Computed maximum shift of a host atom and defect formation energy, hydrogen interstitials

This page collects maximum shift of a host atom and defect formation energy for 10 hydrogen interstitials. All values come from PET-OMAD-S calculations in UPET 0.3.1.

| crystal | crystal structure | defect | max. shift of a host atom (Å) | defect formation energy (eV) |
|---|---|---|---|---|
| CuI | wurtzite | H interstitial, cell of 37 atoms | 0.9 | 0.66 |
| MgS | rock salt | H interstitial, cell of 33 atoms | 0.2 | 1.83 |
| CaLi2 | cubic Laves | H interstitial, cell of 25 atoms | 0.2 | -0.68 |
| WSiGe | I4mm | H interstitial, cell of 28 atoms | 0.2 | 1.01 |
| YSc2N3 | P-3m1 | H interstitial, cell of 37 atoms | 0.1 | 0.50 |
| NiS | P4_2/mmc | H interstitial, cell of 33 atoms | 0.1 | -0.12 |
| Cu | fcc | H interstitial, cell of 28 atoms | 0.0 | 0.24 |
| TiB | Pnma | H interstitial, cell of 33 atoms | 0.0 | -0.52 |
| Zr | hcp | H interstitial, cell of 37 atoms | 0.0 | -0.74 |
| Hf6C5 | C2/m | H interstitial, cell of 34 atoms | 0.0 | -0.99 |

In most cases, a larger maximum shift of a host atom goes together with a higher defect formation energy. The tendency does not hold for the H interstitial in CaLi2 and the H interstitial in Cu. With 0.2 Å against 0.0 Å, the H interstitial in CaLi2 has the larger maximum shift of a host atom, yet its defect formation energy (-0.68 eV) is lower than that of the H interstitial in Cu (0.24 eV). We treat the defects as neutral and compute their energies for atom exchange with the pure elements.